The maximum shift of a host atom, outward shift of the neighbours and maximum atomic spin moment of 12 iron vacancies were calculated with PBE in VASP 6.6.1 and are tabulated below.

| crystal | crystal structure | defect | max. shift of a host atom (Å) | mean outward shift of neighbours (Å) | max. spin moment of an atom (μB) |
|---|---|---|---|---|---|
| FeSi | P2_13 | Fe vacancy, cell of 31 atoms | 0.216 | −0.040 | 0.622 |
| Lu2Al3Fe | R-3m | Fe vacancy, cell of 23 atoms | 0.057 | 0.046 | 1.821 |
| FeNi | R-3m | Fe vacancy, cell of 31 atoms | 0.048 | −0.036 | 2.602 |
| FeCoNi | P3m1 | Fe vacancy, +1.5% biaxial strain in the (0001) plane, cell of 26 atoms | 0.059 | −0.032 | 2.655 |
| FeCo | CsCl type | Fe vacancy, cell of 31 atoms | 0.026 | −0.014 | 2.793 |
| Fe6NiPt | P4/mmm | Fe vacancy (next to 8 Fe), cell of 31 atoms | 0.088 | −0.088 | 2.882 |
| FeNi3 | Cu3Au type | Fe vacancy, cell of 31 atoms | 0.019 | −0.019 | 2.904 |
| FePd | P4/mmm | Fe vacancy, +1.2% biaxial strain in the (001) plane, cell of 31 atoms | 0.042 | −0.007 | 3.075 |
| FeHO2 | Pnma | Fe vacancy, cell of 31 atoms | 0.398 | 0.155 | 3.655 |
| GeFe2O4 | spinel | Fe vacancy, cell of 27 atoms | 0.220 | 0.097 | 3.763 |
| MnFePd6 | Fm-3m | Fe vacancy, cell of 31 atoms | 0.008 | 0.008 | 3.926 |
| Fe3PO7 | R3m | Fe vacancy, cell of 32 atoms | 0.627 | 0.351 | 3.942 |

The maximum atomic spin moment broadly follows the outward shift of the neighbours: crystals whose outward shift of the neighbours is larger mostly have a larger maximum atomic spin moment. Although the outward shift of the neighbours of the Fe vacancy in Lu2Al3Fe is larger than that of the Fe vacancy in Fe6NiPt (0.046 Å against −0.088 Å), its maximum atomic spin moment is smaller (1.821 μB against 2.882 μB).